Table of band gaps for 9 crystals that contain aluminium. The calculations were done in VASP with HSE06. Before these calculations, all structures had been relaxed with r2SCAN. The mean atomic mass doesn't depend on the calculations at all. It follows from the formula.

```
crystal      structure  mean atomic mass (u)  band gap (eV)
Al3Ga3As4P2         P1                 54.31            2.1
Sc3Al2BN6         Amm2                 23.64            2.0
Sc3Al2N5          C2/m                 25.89            1.8
Al2GaSbAs2       I-4m2                 65.88            1.7
AlGaIn4P6         P3m1                 61.82            1.5
Al4Sb3P          P-43m                 63.02            1.5
InAlSb2            R3m                 96.33            1.1
AlIn5As4P2        Pmm2                 80.23            1.0
AlIn4Sb5            Cm                109.51            0.6
```

On the whole, crystals with a higher mean atomic mass have a smaller band gap, though not every pair follows this. Not every pair follows it. For Al2GaSbAs2 the mean atomic mass is 65.88 u and for AlGaIn4P6 it is 61.82 u, but the band gap of Al2GaSbAs2 (1.7 eV) is larger than that of AlGaIn4P6 (1.5 eV). Of all crystals in the table, Al3Ga3As4P2 has the largest band gap (2.1 eV) and AlIn4Sb5 the smallest band gap (0.6 eV). Splitting the table: the 4 crystals that contain indium average 1.1 eV in band gap, the rest 1.8 eV.

Keep in mind that these calculations say nothing about whether every crystal here can actually be made. Some exist only on paper.